# Crystals that contain scandium compared by density, band gap and volume per atom

For 10 crystals that contain scandium we calculated the density, band gap and volume per atom with r2SCAN, running the unnamed code, and the results are summarised below. The mean atomic mass is not a calculated result but follows from the formula.

```
crystal,structure,density (g/cm³),band gap (eV),mean atomic mass (u),volume per atom (Å³)
Sc3GaO6,R-3,4.29,4.84,30.1,11.6
La2Y2Sc2O9,P3m1,5.59,3.25,46.0,13.7
Sc2Ga2As3N,I4/mmm,5.45,0.00,58.5,17.8
Sc2Al,P6_3/mmc,3.04,0.00,39.0,21.3
Sc2AsS,R-3m,4.27,0.00,49.2,19.1
ScNb2VB4,Amm2,6.05,0.00,40.6,11.1
Sc3S2,R-3m,3.37,0.00,39.8,19.6
Sc4Al3Cu,Im-3m,3.57,0.00,40.5,18.9
Sc3CuO,Pm-3m,4.41,0.00,42.9,16.1
ScNi2,cubic Laves,6.72,0.00,54.1,13.4
```

At the top end, Sc2Al reaches a volume per atom of 21.3 Å³, and at the bottom end ScNb2VB4 has 11.1 Å³. In most cases a crystal with a higher density has a smaller volume per atom. Compare La2Y2Sc2O9 and Sc3GaO6: 5.59 g/cm³ against 4.29 g/cm³ for the density, but 13.7 Å³ against 11.6 Å³ for the volume per atom, so the volume per atom of La2Y2Sc2O9 is larger despite its higher density. La2Y2Sc2O9 is denser than Sc3GaO6 despite its larger volume per atom, because its atoms are heavier on average (46.0 u against 30.1 u). Sc3GaO6 and Sc2AsS are close in density, 4.29 g/cm³ against 4.27 g/cm³, but not in volume per atom, 11.6 Å³ against 19.1 Å³. The 3 crystals that contain oxygen have a mean volume per atom of 13.8 Å³, against 17.3 Å³ for the rest.